### Calculated distance to the site's neighbours and substitution energy: point defects in crystals that contain silicon

11 point defects in crystals that contain silicon, distance to the site's neighbours and substitution energy. All values calculated with PBEsol in GPAW 26.7.0.

| crystal | crystal structure | defect | mean distance to neighbours (Å) | substitution energy (eV) |
|---|---|---|---|---|
| WSiC2 | R3m | B-doped, cell of 28 atoms | 1.706 | 1.19 |
| CoCuSi4 | R-3m | Fe-doped, cell of 24 atoms | 2.301 | 0.07 |
| Mo5SiB2 | I4/mcm | C-doped, cell of 32 atoms | 2.313 | 1.50 |
| Si3H | – | Al-doped, sheet, cell of 32 atoms | 2.438 | 1.06 |
| W2MoSi6 | C222 | Ta-doped, cell of 36 atoms | 2.632 | -0.59 |
| Co4Si3Ge | R3 | In-doped, cell of 32 atoms | 2.636 | 1.62 |
| SiGe | R3m | Bi-doped, cell of 40 atoms | 2.645 | 1.48 |
| SiGe3 | R3m | Sb-doped, cell of 28 atoms | 2.652 | 0.87 |
| Si3Ge | R3 | Bi-doped, cell of 24 atoms | 2.679 | 1.37 |
| NbSi2 | I4/mmm | Al-doped, cell of 27 atoms | 2.717 | 0.82 |
| TiSi2 | Cmcm | Al-doped, cell of 30 atoms | 2.749 | 0.23 |

- In this table, substitution energy does not follow distance to the site's neighbours in any clear way.
- Distance to the site's neighbours ranges from 1.706 Å for B-doped WSiC2 to 2.749 Å for Al-doped TiSi2.
- Ta-doped W2MoSi6 and Bi-doped SiGe have nearly the same distance to the site's neighbours (2.632 Å and 2.645 Å) but clearly different substitution energies (-0.59 eV and 1.48 eV).

The energies given are for neutral defects, with the pure elements as the source and sink of exchanged atoms.